Below you'll find the maximum atomic spin moment and density of states near the Fermi level of 15 crystals of three elements. Everything was calculated in GPAW at the r2SCAN level. Before any of this, the crystal structures were relaxed using PBE.

| crystal | structure | max. spin moment of an atom (μB) | DOS within 0.2 eV of the Fermi level (states/eV per atom) |
|---|---|---|---|
| Sr2RuO4 | I4/mmm | 1.44 | 0.20 |
| CrTlS2 | R3m | 2.80 | 0.25 |
| TiNbO4 | I-4m2 | 0.45 | 0.43 |
| TiFeP | half-Heusler | 1.36 | 0.43 |
| MnMoP2 | P-3m1 | 2.38 | 0.47 |
| NbMn2Al | Heusler | 2.63 | 0.56 |
| MnCrSe2 | P-3m1 | 4.13 | 0.57 |
| Mn3GaN | Pm-3m | 2.88 | 0.63 |
| CaMnSi | P4/nmm | 2.54 | 0.63 |
| MnFeCo2 | Cmm2 | 2.95 | 0.69 |
| MnGaNi2 | Heusler | 3.66 | 0.71 |
| Co4AgRh | P-6 | 2.04 | 0.73 |
| Fe2SiGe | P2_1 | 1.53 | 0.78 |
| V6AuSi | Pm-3 | 0.44 | 0.91 |
| Zn2RhRu | Heusler | 0.99 | 1.16 |

Between density of states near the Fermi level and maximum atomic spin moment there's no clear relation in this table. The largest maximum atomic spin moment in the table belongs to MnCrSe2, at 4.13 μB, and the smallest to V6AuSi, at 0.44 μB.